Effective hole mass, minimum direct gap and effective electron mass across crystals of three elements

Here are 12 crystals of three elements with their effective hole mass, minimum direct gap and effective electron mass. These values come from r2SCAN calculations run in the unnamed code. The crystal structures were relaxed beforehand with PBE+D3(BJ), not with the method used for these values. The mean atomic mass isn't a calculated result. It follows directly from the chemical formula.

| crystal | structure | mean atomic mass (u) | hole mass (mₑ) | minimum direct gap (eV) | electron mass (mₑ) |
|---|---|---|---|---|---|
| Ir2Br3Cl3 | Pm | 91.3 | 2.25 | 1.487 | 1.219 |
| TaSbF8 | P2/m | 45.5 | 1.35 | 2.884 | 1.161 |
| WSeS | P-6m2 | 98.3 | 0.77 | 1.643 | 0.557 |
| SiGeN2 | P3m1 | 32.2 | 0.53 | 1.714 | 0.514 |
| Al2SeS | P-6m2 | 41.2 | 0.54 | 2.707 | 0.505 |
| AgBiO2 | P4mm | 87.2 | 0.55 | 0.753 | 0.463 |
| LiBiO2 | P4mm | 62.0 | 0.75 | 1.965 | 0.424 |
| CdSnO2 | P4mm | 65.8 | 0.79 | 1.316 | 0.382 |
| AlB3As4 | P-6m2 | 44.9 | 0.50 | 0.676 | 0.317 |
| AlB3P4 | P-6m2 | 22.9 | 0.56 | 0.771 | 0.314 |
| In2SeS | P-6m2 | 85.2 | 0.25 | 0.909 | 0.139 |
| In2SeS | P-3m1 | 85.2 | 0.26 | 0.979 | 0.135 |

- The largest effective electron mass in the table belongs to Ir2Br3Cl3 (1.219 mₑ). The smallest belongs to In2SeS (P-3m1) (0.135 mₑ).
- As a rough rule, crystals with a larger effective electron mass here also tend to have a larger effective hole mass, though not in every case.
- Compare SiGeN2 with CdSnO2. Although SiGeN2 has the larger effective electron mass, 0.514 mₑ against 0.382 mₑ, its effective hole mass of 0.53 mₑ is smaller than that of CdSnO2, 0.79 mₑ.
- A further case is Al2SeS against LiBiO2. With 0.505 mₑ against 0.424 mₑ, Al2SeS has the larger effective electron mass, but its effective hole mass is smaller: 0.54 mₑ against 0.75 mₑ.